**Density, minimum optical phonon frequency and maximum zone-centre phonon frequency without LO shift of crystals of space group R3m**

For 10 crystals of space group R3m, we calculated the density, minimum optical phonon frequency and maximum zone-centre phonon frequency without LO shift with PET-OMat-S as implemented in UPET 0.3.1. The mean atomic mass in the table is not a result of the calculations. It follows directly from the chemical formula.

| crystal | density (g/cm³) | min. optical phonon at Γ (cm⁻¹) | mean atomic mass (u) | max. phonon at Γ, no LO shift (cm⁻¹) |
|---|---|---|---|---|
| Al3In2As3P2 | 4.03 | 37.6 | 60 | 431.5 |
| Al4CdAs4Te | 4.20 | 29.6 | 65 | 359.1 |
| Al4InSb5 | 4.40 | 29.3 | 83 | 314.2 |
| VInGeC | 5.34 | 61.5 | 63 | 777.0 |
| Al2NiCu | 5.47 | 91.4 | 44 | 371.3 |
| AlHgSbS | 5.51 | 27.2 | 95 | 409.5 |
| MgHgTe2 | 5.59 | 27.4 | 120 | 235.0 |
| Ti4Co7Si3Ge3 | 6.92 | 84.2 | 53 | 414.1 |
| Au2IBr | 7.59 | -38.2 | 150 | 139.7 |
| Co2Cu2Ag | 9.19 | 54.3 | 71 | 255.8 |

The maximum zone-centre phonon frequency without LO shift mostly decreases as the mean atomic mass increases, so a higher mean atomic mass usually means a lower maximum zone-centre phonon frequency without LO shift. VInGeC and Al2NiCu run against this tendency. VInGeC has the higher mean atomic mass of the two (63 u against 44 u), yet its maximum zone-centre phonon frequency without LO shift is higher (777.0 cm⁻¹ against 371.3 cm⁻¹). The same kind of deviation occurs for AlHgSbS and Al4CdAs4Te. AlHgSbS shows the higher mean atomic mass of the two, 95 u compared with 65 u. Its maximum zone-centre phonon frequency without LO shift is still higher than that of Al4CdAs4Te, 409.5 cm⁻¹ compared with 359.1 cm⁻¹. Separating the 3 crystals that contain indium from the rest gives mean maximum zone-centre phonon frequency without LO shift values of 507.6 cm⁻¹ and 312.1 cm⁻¹, respectively. VInGeC shows the highest maximum zone-centre phonon frequency without LO shift, 777.0 cm⁻¹. At the other end, Au2IBr has the lowest maximum zone-centre phonon frequency without LO shift, 139.7 cm⁻¹. The table reports imaginary phonon frequencies with a negative sign. Any such frequency implies that the structure is not stable in this form.